The table below gives the formation energy and volume per atom of 11 crystals that contain silicon, as calculated with PBEsol in SIESTA.

| crystal | structure | formation energy (eV/atom) | volume per atom (Å³) |
|---|---|---|---|
| TiSi3O8 | C222 | −2.7921 | 9.4 |
| Nb3Si3C5 | Cm | −0.0018 | 10.6 |
| VSiC2 | P6_3mc | 0.0821 | 11.0 |
| HfTi2NiSi4 | Pm | −0.5962 | 14.8 |
| TiTaSi | P3_212 | −0.4636 | 15.6 |
| CuAu3Si4 | P2/m | 0.1261 | 16.9 |
| Si4Ge3C | P3m1 | 0.2898 | 18.6 |
| NaAlSi | P4/nmm | −0.1074 | 20.5 |
| SiSnPbC | Pm | 0.8991 | 23.0 |
| Si6SnPb | P-42m | 0.2088 | 24.0 |
| Si5GeSn2 | Pm | 0.1339 | 24.1 |

Taken as a whole, the table shows a larger volume per atom for crystals whose formation energy is higher. Compare Nb3Si3C5 and HfTi2NiSi4: the formation energy is higher for Nb3Si3C5 (−0.0018 eV/atom against −0.5962 eV/atom), whereas the volume per atom of Nb3Si3C5 is smaller (10.6 Å³ against 14.8 Å³). This does not follow the tendency. The values of volume per atom lie between 9.4 Å³, found for TiSi3O8, and 24.1 Å³, found for Si5GeSn2. The mean volume per atom is 23.7 Å³ for the 3 crystals that contain tin, as against 14.7 Å³ for the rest of the table.